**Calculated density of states near the Fermi level, Fermi velocity and volume per atom for crystals of four elements**

Listed here are 10 crystals of four elements together with their density of states near the Fermi level, Fermi velocity and volume per atom, which were obtained from r2SCAN calculations in VASP.

| crystal | DOS within 0.2 eV of the Fermi level (states/eV per atom) | mean Fermi velocity (×10⁵ m/s) | volume per atom (Å³) |
|---|---|---|---|
| NaNdMgHg (F-43m) | 1.84 | 1.73 | 27.688 |
| GaInSbN (Pmm2) | 0.27 | 7.80 | 21.018 |
| PtGeTeS (R3m) | 0.50 | 8.51 | 20.141 |
| NbPtIrW (Pmm2) | 0.66 | 4.59 | 15.546 |
| PtIrWMo (Pmm2) | 0.47 | 5.72 | 15.027 |
| NiCuPdSb (Pmmm) | 0.66 | 4.65 | 14.430 |
| AlCuRuW (Pmmm) | 0.41 | 5.51 | 13.950 |
| TiAlCoNi (P4mm) | 0.89 | 2.75 | 12.375 |
| HfWCN (P3m1) | 0.37 | 3.63 | 11.176 |
| TaNbCN (R3m) | 0.27 | 8.27 | 11.058 |

Across the table, the Fermi velocity ranges from 1.73 ×10⁵ m/s for NaNdMgHg to 8.51 ×10⁵ m/s for PtGeTeS. Moving to entries with a higher density of states near the Fermi level, one usually finds that the Fermi velocity is lower. An exception is PtGeTeS: its density of states near the Fermi level (0.50 states/eV per atom) is higher than that of HfWCN (0.37 states/eV per atom), yet its Fermi velocity, 8.51 ×10⁵ m/s, is higher than that of HfWCN (3.63 ×10⁵ m/s).